### Calculated maximum shift of a host atom, outward shift of the neighbours, density of states near the Fermi level and defect formation energy of point defects in crystals that contain tantalum

We calculated the maximum shift of a host atom, outward shift of the neighbours, density of states near the Fermi level and defect formation energy of 15 point defects in crystals that contain tantalum with PBE, using the unnamed plane-wave code, and collect the results in the table below.

| crystal | crystal structure | defect | max. shift of a host atom (Å) | mean outward shift of neighbours (Å) | DOS within 0.4 eV of the Fermi level (states/eV per atom) | defect formation energy (eV) |
|---|---|---|---|---|---|---|
| TaNbAsP | Imm2 | Ta-on-Nb antisite, cell of 36 atoms | 0.00 | 0.00 | 0.23 | 0.254 |
| TaNbN2 | Amm2 | Nb-on-Ta antisite, +3% biaxial strain in the (11-20) plane, cell of 32 atoms | 0.02 | 0.02 | 0.19 | −0.154 |
| Ta2VB6 | R-3m | Ta-on-V antisite, cell of 36 atoms | 0.03 | 0.03 | 0.38 | 0.178 |
| TaW3Si8 | I4/mmm | W vacancy (site 1 of 2), cell of 23 atoms | 0.04 | −0.03 | 0.30 | 4.160 |
| TaNb2P3 | P-6m2 | P vacancy (next to 6 Nb), cell of 23 atoms | 0.04 | 0.01 | 0.41 | 4.111 |
| TaSiAs | P4/nmm | Si-on-Ta antisite, cell of 24 atoms | 0.10 | 0.01 | 0.31 | 4.043 |
| HfTa2Nb2C5 | R3m | Nb vacancy (site 2 of 2), cell of 29 atoms | 0.10 | 0.03 | 0.27 | 4.654 |
| TaW3Si7Ge | Cm | W vacancy (site 2 of 3), cell of 35 atoms | 0.11 | −0.07 | 0.23 | 3.232 |
| Ba3Ti2TaO9 | P-3m1 | O vacancy (next to 1 Ta and 1 Ti), cell of 29 atoms | 0.13 | 0.12 | 0.31 | 6.059 |
| TaNb2VC3 | R3m | Nb vacancy (3-fold site), cell of 27 atoms | 0.14 | 0.00 | 0.48 | 3.890 |
| Ta3W4 | R3 | W vacancy (site 2 of 2), cell of 34 atoms | 0.14 | −0.06 | 0.70 | 3.943 |
| Ta3SiGe5 | C2 | Ta vacancy (next to 9 Ge and 1 Si), cell of 26 atoms | 0.20 | −0.06 | 0.34 | 2.216 |
| TaWSe4 | – | Se vacancy (next to 1 Ta and 2 W), sheet, cell of 35 atoms | 0.24 | −0.14 | 0.47 | 2.872 |
| Sc5Ta5Ge6 | Pm | Ge vacancy (site 1 of 6), cell of 31 atoms | 0.40 | −0.01 | 0.68 | 3.351 |
| TaSiC2 | P6_3mc | Si-on-C antisite (3-fold site), cell of 32 atoms | 0.80 | 0.14 | 0.35 | 1.711 |

No systematic correlation between the outward shift of the neighbours and the maximum shift of a host atom is apparent in these data. With an outward shift of the neighbours of 0.14 Å, the Si-on-C antisite in TaSiC2 stands at the upper end of the range, while the Se vacancy in TaWSe4, at −0.14 Å, marks the lower end.

The defects were treated as neutral, and their energies are referenced to atoms exchanged with the pure elements.